## Crystals of space group P-3m1 that contain gold: Poisson's ratio and density

For 14 crystals of space group P-3m1 that contain gold, the Poisson's ratio and density below were calculated with PBEsol in VASP 6.6.1.

```
crystal    Poisson's ratio  density (g/cm³)
CsAu3Se2              0.30             8.25
CsAu3S2               0.30             7.64
RbAu3Se2              0.30             8.24
KAu3Se2               0.31             8.08
Y3CuAu2               0.33             9.23
CuAuSn2               0.35            10.14
CsAu3O2               0.35             8.23
AuRhSn2               0.36            10.99
Sc3Au2Rh              0.37             9.67
GaAu2BiO4             0.39            10.58
Ag2AuSn               0.40            11.76
In2CuAu               0.40            10.15
InAg2Au               0.41            12.03
InCu2Au               0.41            11.55
```

As a rule, a higher Poisson's ratio goes with a higher density in this table. KAu3Se2 runs against this: its Poisson's ratio is higher than that of CsAu3Se2 (0.31 against 0.30), but its density is lower (8.08 g/cm³ against 8.25 g/cm³). Mean Poisson's ratio: 0.30 for the 3 crystals that contain selenium, 0.37 for the rest.